For 13 crystals of three elements, the minimum direct gaps were calculated with PBE in GPAW. The values are collected in the following table. Structural relaxation preceded these calculations and was performed with PBEsol. The mean atomic mass follows from the chemical formula, so it does not depend on the calculations.

```
crystal   structure  mean atomic mass (u)  minimum direct gap (eV)
Si3GeO8         R3m                 23.74                     4.76
Li2ZrF6       P-31m                 24.34                     6.95
GaAlN2         P2/m                 31.18                     0.27
Al7AsP6          Cm                 32.12                     1.78
YNbO4          C2/c                 40.97                     3.77
GeSnO4       P2_1/c                 42.56                     1.10
Cr2WSi6        C222                 50.70                     0.44
Ta3Al3N8         Pm                 52.56                     2.47
LaCuO2         R-3m                 58.61                     2.48
LuTaO4         Cmmm                 69.99                     2.77
K2PdBr4      P4/mmm                 72.03                     1.15
Cs2HfCl6      Fm-3m                 73.00                     4.23
Cd2SeS           Pm                 83.96                     0.81
```

Among these crystals, Li2ZrF6 has the largest minimum direct gap, at 6.95 eV, and GaAlN2 the smallest, at 0.27 eV. No clear trend connects the minimum direct gap with the mean atomic mass among these crystals.